### Films that contain nickel: surface energy and mean nearest-neighbour distance

Below are PET-MAD-S 1.6 values of surface energy and mean nearest-neighbour distance for 10 films that contain nickel, obtained with UPET.

| crystal | crystal structure | film | surface energy (J/m²) | mean nearest-neighbour distance (Å) |
|---|---|---|---|---|
| FeNiB2(010) | P2_1/m | 6.0 Å | 3.05 | 1.897 |
| NiPtSi2(010) | Pmc2_1 | 17.6 Å | 2.37 | 2.314 |
| YNi2B2C(100) | I4/mmm | 5.3 Å | 2.31 | 1.830 |
| Ni3Si(111) | Cu3Au type | 6.1 Å | 2.15 | 2.420 |
| ZnNi(110) | P4/mmm | 5.8 Å | 1.85 | 2.442 |
| Co2NiSi6(100) | Immm | 5.6 Å | 1.80 | 2.283 |
| Ni2RuSi6(001) | Immm | 17.4 Å | 1.69 | 2.337 |
| AlGaNi2(110) | Heusler | 6.1 Å | 1.46 | 2.443 |
| CoNiRuGe6(11-20) | P3m1 | 6.1 Å | 1.03 | 2.395 |
| NiSb2(001) | Pnnm | 7.8 Å | 1.01 | 2.461 |

Where the mean nearest-neighbour distance is larger, the surface energy is usually lower. One departure: Ni3Si(111) exceeds Co2NiSi6(100) in mean nearest-neighbour distance (2.420 Å against 2.283 Å), while its surface energy of 2.15 J/m² is higher than the 1.80 J/m² of Co2NiSi6(100).

ZnNi(110) and Ni2RuSi6(001) also deviate, since ZnNi(110) has the larger mean nearest-neighbour distance (2.442 Å vs. 2.337 Å) but the higher surface energy (1.85 J/m² vs. 1.69 J/m²). Ni3Si(111) and CoNiRuGe6(11-20) match closely in mean nearest-neighbour distance, at 2.420 Å and 2.395 Å, yet their surface energies are 2.15 J/m² and 1.03 J/m².